A survey of maximum atomic spin moment and maximum gap near the Fermi level in phosphorus-doped crystals that contain oxygen

The following table gathers calculated values of the maximum atomic spin moment and maximum gap near the Fermi level for 9 phosphorus-doped crystals that contain oxygen. All of them come from r2SCAN calculations carried out in VASP.

| crystal | crystal structure | defect | max. spin moment of an atom (μB) | max. gap near the Fermi level (eV) |
|---|---|---|---|---|
| MgSc2GeO6 | P2_1/c | P-doped, cell of 40 atoms | 0.36 | 1.89 |
| Rb3NbO8 | I-42m | P-doped, cell of 24 atoms | 0.32 | 1.66 |
| ZrO2 | P4_2/nmc | P-doped, cell of 24 atoms | 0.29 | 1.54 |
| Ba3MoO6 | C2/m | P-doped, cell of 30 atoms | 0.33 | 1.12 |
| Y2Ti2O7 | Fd-3m | P-doped, cell of 44 atoms | 0.33 | 1.12 |
| Sr2In2O5 | Ima2 | P-doped, cell of 36 atoms | 0.37 | 0.93 |
| Li2MnO3 | C2/m | P-doped, cell of 36 atoms | 2.86 | 0.87 |
| InGaZnO4 | R3m | P-doped, cell of 28 atoms | 0.30 | 0.45 |
| In2Ge2O7 | Fd-3m | P-doped, cell of 44 atoms | 0.23 | 0.27 |

In this set, no crystal exceeds P-doped Li2MnO3 in maximum atomic spin moment (2.86 μB), and none falls below P-doped In2Ge2O7 (0.23 μB). No clear connection between the maximum gap near the Fermi level and the maximum atomic spin moment emerges from these data.